Worked example: surface energy, band gap and electron affinity of films with (010) faces that contain phosphorus

We start from a table of 10 films with (010) faces that contain phosphorus. The columns give the surface energy, band gap and electron affinity, which were obtained from PBE calculations run in VASP.

```
crystal             crystal structure    film  surface energy (J/m²)  band gap (eV)  electron affinity (eV)
Al2AsP(010)                        Cm   9.9 Å                  0.790            0.9                    4.58
Al4InAs2P3(010)                    Cm   6.0 Å                  0.773            0.5                    4.93
Al2Ga2InAs2P3(010)                 Cm   6.0 Å                  0.712            0.5                    4.82
AlGaInP3(010)                    Imm2   8.0 Å                  0.704            1.3                    4.09
Ga5AsP4(010)                       Cm   7.9 Å                  0.686            1.2                    4.04
AlIn3P4(010)                       Cm   6.2 Å                  0.677            0.7                    4.63
MgSiP2(010)                    Pna2_1  12.1 Å                  0.649            1.7                    3.93
Al4SbAsP2(010)                     Cm   8.1 Å                  0.635            1.1                    4.22
Al2GaInP4(010)                     Cm   4.0 Å                  0.591            2.1                    3.69
AlGa3AsP3(010)                     Cm   3.9 Å                  0.555            1.9                    3.70
```

Comparing the columns, crystals with a larger electron affinity mostly have a higher surface energy as well. An exception appears with Al2Ga2InAs2P3(010) and Al2AsP(010). Although Al2Ga2InAs2P3(010) has the larger electron affinity (4.82 eV against 4.58 eV), its surface energy of 0.712 J/m² is lower than the 0.790 J/m² of Al2AsP(010). A further exception is found with AlIn3P4(010) and AlGaInP3(010). Of the two, AlIn3P4(010) has the larger electron affinity, 4.63 eV compared with 4.09 eV for AlGaInP3(010), but its surface energy is lower, at 0.677 J/m² against 0.704 J/m². The surface energy ranges from 0.555 J/m² for AlGa3AsP3(010) up to 0.790 J/m² for Al2AsP(010).